This section treats 13 arsenic-doped crystals. The table gives their change in volume per atom and distance to the site's neighbours, each computed with r2SCAN in the unnamed code.

```
crystal     crystal structure                      defect  change in volume (%)  mean distance to neighbours (Å)
GaN               zinc blende  As-doped, cell of 54 atoms                  2.96                           2.2361
FeSi                CsCl type  As-doped, cell of 32 atoms                  1.58                           2.3914
GeSnSeS3                   P1  As-doped, cell of 36 atoms                 -0.22                           2.5208
La5Sb3               P6_3/mcm  As-doped, cell of 32 atoms                 -1.04                           3.4765
Ca2NiN2                I4/mmm  As-doped, cell of 30 atoms                  5.42                           2.1353
AlGa3InBP6                 P1  As-doped, cell of 48 atoms                  0.44                           2.4380
Hg3S2Cl2                I2_13  As-doped, cell of 28 atoms                  1.55                           2.5057
BeCd3S4                 P-43m  As-doped, cell of 32 atoms                  0.83                           2.2499
Si2Ge5Sn                 P3m1  As-doped, cell of 32 atoms                 -0.99                           2.5037
BaPdSiGe2                I4mm  As-doped, cell of 25 atoms                  0.08                           2.6215
BaTe                CsCl type  As-doped, cell of 32 atoms                 -0.90                           3.5823
W3Si5Ge                  Fmm2  As-doped, cell of 27 atoms                  0.95                           2.6661
Y2AlSi2                  Immm  As-doped, cell of 35 atoms                  0.30                           2.6603
```

For the change in volume per atom, As-doped Ca2NiN2 marks the upper end of the table at 5.42 %, and As-doped La5Sb3 marks the lower end at -1.04 %. As a rule, though not without exception, the crystals with the larger distance to the site's neighbours show the smaller change in volume per atom. Compare As-doped W3Si5Ge with As-doped Si2Ge5Sn. The distance to the site's neighbours of As-doped W3Si5Ge is larger (2.6661 Å against 2.5037 Å), while its change in volume per atom is larger (0.95 % against -0.99 %).